Table of maximum gap near the Fermi level and distance to the site's neighbours for point defects in crystals that contain cadmium

10 point defects in crystals that contain cadmium listed. Their maximum gap near the Fermi level and distance to the site's neighbours were calculated with r2SCAN, run in the unnamed code.

| crystal | crystal structure | defect | max. gap near the Fermi level (eV) | mean distance to neighbours (Å) |
|---|---|---|---|---|
| Mg2ZnCdO4 | Pmm2 | B-doped, cell of 32 atoms | 1.6 | 1.88 |
| CdSnO3 | R-3 | F-doped, cell of 40 atoms | 1.6 | 2.28 |
| CdHgS2 | Pna2_1 | Cu-doped, cell of 32 atoms | 0.6 | 2.31 |
| CdSnP2 | I-42d | Ag-doped, cell of 32 atoms | 0.7 | 2.49 |
| MgCd5S6 | P3m1 | As-doped, cell of 36 atoms | 1.4 | 2.59 |
| Cd2Sn2AsP3 | C2 | In-doped, cell of 32 atoms | 0.4 | 2.61 |
| CdCu2SiTe4 | I-42m | Br-doped, cell of 32 atoms | 0.3 | 2.76 |
| Zn2CdHgSe2S2 | Pm | Bi-doped, cell of 32 atoms | 1.2 | 2.77 |
| CdTe | P3_121 | Mn-doped, cell of 24 atoms | 0.6 | 2.78 |
| Cd2Sn2Sb3P | C2 | 8.33% Bi | 0.3 | 2.98 |

As distance to the site's neighbours goes up, maximum gap near the Fermi level mostly goes down. A few rows do not fit. One case that does not fit: Bi-doped Zn2CdHgSe2S2 against Cu-doped CdHgS2. The distance to the site's neighbours of Bi-doped Zn2CdHgSe2S2 is larger (2.77 Å against 2.31 Å). Its maximum gap near the Fermi level is larger (1.2 eV against 0.6 eV). Mn-doped CdTe and Br-doped CdCu2SiTe4 are another exception. Mn-doped CdTe has the larger distance to the site's neighbours (2.78 Å against 2.76 Å), but its maximum gap near the Fermi level is larger (0.6 eV against 0.3 eV). Close in distance to the site's neighbours, not in maximum gap near the Fermi level. Bi-doped Zn2CdHgSe2S2: 2.77 Å and 1.2 eV. Mn-doped CdTe: 2.78 Å and 0.6 eV. The distance to the site's neighbours of Cd2Sn2Sb3P with 8.33% Bi is the largest here, 2.98 Å. That of B-doped Mg2ZnCdO4 is the smallest, 1.88 Å.